Fermi velocity and density of states near the Fermi level across crystals of space group P4/mmm

For 7 crystals of space group P4/mmm we have calculated the Fermi velocity and density of states near the Fermi level with WC, and the runs were done in GPAW. The results are tabulated below. The crystal structures had been relaxed beforehand with r2SCAN. Unlike the other columns, the mean atomic mass is not a computed quantity but follows from the formula.

\begin{tabular}{lrrr}
\hline
crystal & mean Fermi velocity (×10⁵ m/s) & mean atomic mass (u) & DOS within 0.2 eV of the Fermi level (states/eV per atom) \\
\hline
AgAu2Sn & 10.078 & 155 & 0.28 \\
HgSnTeS & 7.506 & 120 & 0.25 \\
PtGeTeSe & 9.831 & 119 & 0.38 \\
CuGeTeSe & 6.080 & 86 & 0.48 \\
Al2SbAs & 6.396 & 63 & 0.52 \\
ZnNi & 7.075 & 62 & 0.30 \\
Al2SbP & 5.957 & 52 & 0.51 \\
\hline
\end{tabular}

On the whole, crystals with a higher Fermi velocity have a lower density of states near the Fermi level. The tendency is not without exceptions. Compare AgAu2Sn and HgSnTeS. Although AgAu2Sn has the higher Fermi velocity (10.078 ×10⁵ m/s, with 7.506 ×10⁵ m/s for HgSnTeS), its density of states near the Fermi level is higher, at 0.28 states/eV per atom against 0.25 states/eV per atom.